We used UPET with PET-OMAD-S to calculate the distance to the site's neighbours and change in volume per atom of 20 point defects in crystals that contain nitrogen. The table shows the values.

\begin{tabular}{lrrrr}
\hline
crystal & crystal structure & defect & mean distance to neighbours (Å) & change in volume (\%) \\
\hline
Zr2TiN3 & P2/m & 25\% Nb & 2.195 & -2.15 \\
Zr2Hf2NbN5 & R3m & 25\% Ti & 2.174 & -2.13 \\
Zr2HfN3 & P-3m1 & 25\% Ta & 2.202 & -2.00 \\
NbN & WC type & 25\% Mo & 2.191 & -1.92 \\
MgMnN2 & I-42d & 25\% Li & 2.102 & -1.45 \\
Zr3HfCN3 & Pmmm & Ti-doped, cell of 32 atoms & 2.234 & -0.97 \\
WMoN2 & P3m1 & Ti-doped, cell of 32 atoms & 2.147 & -0.35 \\
In5BN6 & P31m & Sn-doped, cell of 36 atoms & 2.151 & -0.01 \\
Nb2MoN3 & P-6m2 & C-doped, cell of 24 atoms & 2.191 & 0.24 \\
NbMoN2 & P-6m2 & In-doped, cell of 36 atoms & 2.262 & 1.30 \\
Hf3CN2 & P-3m1 & 12.5\% B & 2.288 & 1.61 \\
TaNbN & Cm & 16.7\% Sn & 2.440 & 2.23 \\
YScIn2N4 & Cm & 25\% Pb & 2.440 & 2.83 \\
Zr4CN3 & P2/m & Cl-doped, cell of 32 atoms & 2.471 & 2.91 \\
Al3Ga3PN5 & P1 & 6.67\% S & 2.313 & 3.29 \\
Ta4W2CN5 & Pm & S-doped, cell of 24 atoms & 2.353 & 3.76 \\
HfTi3N4 & Pmmm & 6.25\% P & 2.345 & 3.97 \\
Zr3Hf2N5 & R-3m & As-doped, cell of 30 atoms & 2.525 & 4.60 \\
AlGa2N3 & R3 & 16.7\% S & 2.271 & 11.59 \\
VN & NiAs type & 25\% S & 2.350 & 11.96 \\
\hline
\end{tabular}

There is a tendency for the change in volume per atom to increase with the distance to the site's neighbours. TaNbN with 16.7% Sn and AlGa2N3 with 16.7% S go against this tendency. The distance to the site's neighbours of TaNbN with 16.7% Sn is larger (2.440 Å against 2.271 Å), yet its change in volume per atom is smaller (2.23 % against 11.59 %).